The elastic constant C13 and elastic constant C44 of crystals of space group P3m1

In this table you will find 19 crystals of space group P3m1. I computed their elastic constant C13 and elastic constant C44 with PBE, running the unnamed code.

| crystal | C13 (GPa) | C44 (GPa) |
|---|---|---|
| ZrHfNbN3 | 194.3 | 195.04 |
| AlGaIn2As4 | 26.7 | 24.96 |
| CdHg2Te3 | 22.0 | 11.13 |
| Cd3HgSeS3 | 34.0 | 13.75 |
| Si2Ge2SnC | 55.6 | 33.62 |
| SiGe7 | 23.4 | 39.35 |
| Al2GaSb2As | 25.4 | 28.19 |
| CdHgTeSe | 24.9 | 10.96 |
| CdZnS2 | 38.8 | 19.55 |
| MgZnCdTe3 | 23.4 | 12.71 |
| TiAlCu | 69.5 | 40.27 |
| Mg4Si3SnN8 | 68.4 | 58.71 |
| GaBSbAs | 33.6 | 39.27 |
| TaW2MoN4 | 193.1 | 213.53 |
| Al2SbAs | 26.4 | 26.41 |
| TaSiC2 | 121.4 | 65.93 |
| Mg3ZnHg2S6 | 38.5 | 16.31 |
| Al3GaIn2Sb6 | 20.0 | 19.85 |
| Hg6TeSe5 | 26.6 | 11.12 |

If I compare two crystals from the table, the one with the higher elastic constant C44 more often than not has the higher elastic constant C13. Not every pair fits. For SiGe7 and Mg3ZnHg2S6 the elastic constant C44 is 39.35 GPa and 16.31 GPa, the elastic constant C13 23.4 GPa and 38.5 GPa, so SiGe7 has the lower elastic constant C13 in spite of its higher elastic constant C44. Another exception I want to point out is Al3GaIn2Sb6 against Hg6TeSe5: Al3GaIn2Sb6 has the higher elastic constant C44 (19.85 GPa versus 11.12 GPa), but its elastic constant C13 of 20.0 GPa is lower than the 26.6 GPa of Hg6TeSe5. I find the highest elastic constant C44 for TaW2MoN4, at 213.53 GPa, and the lowest for CdHgTeSe, at 10.96 GPa.